**Results for films that contain cadmium: ionisation energy, electron affinity and band gap**

For 7 films that contain cadmium, the table gives the ionisation energy, electron affinity and band gap. The values come from calculations with PBEsol+D3, carried out in SIESTA 5.4.2. The structures used here come from an earlier relaxation with PBEsol.

| crystal | crystal structure | film | ionisation energy (eV) | electron affinity (eV) | band gap (eV) |
|---|---|---|---|---|---|
| CaCdF4(100) | C2/m | 12.5 Å | 7.9 | 3.448 | 4.41 |
| CdSe2O5(001) | C2/c | 13.1 Å | 6.6 | 3.554 | 3.01 |
| MgZnCd2S4(010) | Cm | 6.0 Å | 6.2 | 3.539 | 2.66 |
| Zn2CdSe2S(11-20) | P3m1 | 4.0 Å | 5.8 | 3.174 | 2.66 |
| ZnCd2SeS2(100) | I-4m2 | 6.1 Å | 5.6 | 3.871 | 1.78 |
| Cd5Te3Se2(100) | I-4m2 | 4.5 Å | 5.5 | 3.462 | 2.00 |
| MgCd3S4(010) | P2_1/m | 7.6 Å | 5.1 | 4.564 | 0.56 |

Crystals with a larger band gap tend to have a higher ionisation energy as well. One exception is Cd5Te3Se2(100). Its band gap of 2.00 eV exceeds the 1.78 eV of ZnCd2SeS2(100), but its ionisation energy (5.5 eV) is lower than that of ZnCd2SeS2(100) (5.6 eV). For the 4 crystals that contain sulfur, the mean band gap is 1.92 eV. It is 3.14 eV for all other crystals. Of all crystals in the table, CaCdF4(100) has the largest band gap, at 4.41 eV. The smallest band gap belongs to MgCd3S4(010), at 0.56 eV.